## Calculated shear modulus, mean nearest-neighbour distance and bulk modulus of crystals that contain zirconium

Calculations with SevenNet-l3i5 in SevenNet gave the shear modulus, mean nearest-neighbour distance and bulk modulus of 12 crystals that contain zirconium, which the table reports.

| crystal | shear modulus (GPa) | mean nearest-neighbour distance (Å) | bulk modulus (GPa) |
|---|---|---|---|
| ZrHf3N4 (Pm-3m) | 119.82 | 2.2774 | 258 |
| Zr2HfCN2 (I4/mmm) | 137.93 | 2.2935 | 250 |
| ZrTiO2 (P-6) | 83.60 | 2.1149 | 200 |
| ZrHfGeSnO8 (Pm) | 91.57 | 2.0202 | 196 |
| ZrHf3O8 (P1) | 89.85 | 2.0874 | 191 |
| Zr6B5C (C2/m) | 99.95 | 2.4056 | 184 |
| ZrVB2 (P4/mmm) | 104.28 | 2.3206 | 161 |
| BaZr2PbO6 (P4/mmm) | 76.61 | 2.2863 | 149 |
| Zr2CuPt (P4/mmm) | 27.13 | 2.8511 | 131 |
| ZrHfMn2Si2 (P-62m) | 52.47 | 2.5332 | 124 |
| Zr4Ti4Ag3Hg (I4mm) | 29.94 | 2.9099 | 103 |
| ZrHf4SnO12 (I222) | 11.46 | 1.9491 | 62 |

In the table, the shear modulus of Zr2HfCN2 (137.93 GPa) is the highest, and that of ZrHf4SnO12 (11.46 GPa) the lowest. Across the table, the shear modulus mostly increases with the bulk modulus. Compared with ZrVB2, ZrTiO2 has a higher bulk modulus (200 GPa against 161 GPa) but a shear modulus that is lower (83.60 GPa against 104.28 GPa). This pair runs against the tendency.